## Results for films that contain tellurium: surface energy and band gap

The table lists the surface energy and band gap of 8 films that contain tellurium, calculated with PBEsol in VASP.

| crystal | crystal structure | film | surface energy (J/m²) | band gap (eV) |
|---|---|---|---|---|
| GeSnTe2(110) | P4/mmm | 9.2 Å | 0.275 | 0.00 |
| LaTe2(100) | Pma2 | 20.3 Å | 0.680 | 0.00 |
| Nb2Te3(100) | C2/m | 12.4 Å | 0.159 | 0.00 |
| AlAuTe2(11-20) | P3m1 | 8.8 Å | -0.013 | 1.11 |
| CdTe(10-10) | P3_121 | 5.2 Å | 0.306 | 1.21 |
| MgHg2Te3(100) | I-4m2 | 4.6 Å | 0.199 | 1.48 |
| Zn4CdTe5(11-20) | R3m | 6.5 Å | 0.324 | 1.49 |
| ZnTe(110) | zinc blende | 4.3 Å | 0.282 | 2.31 |

The table shows no clear relation between band gap and surface energy. The highest surface energy in the table belongs to LaTe2(100), the lowest surface energy to AlAuTe2(11-20).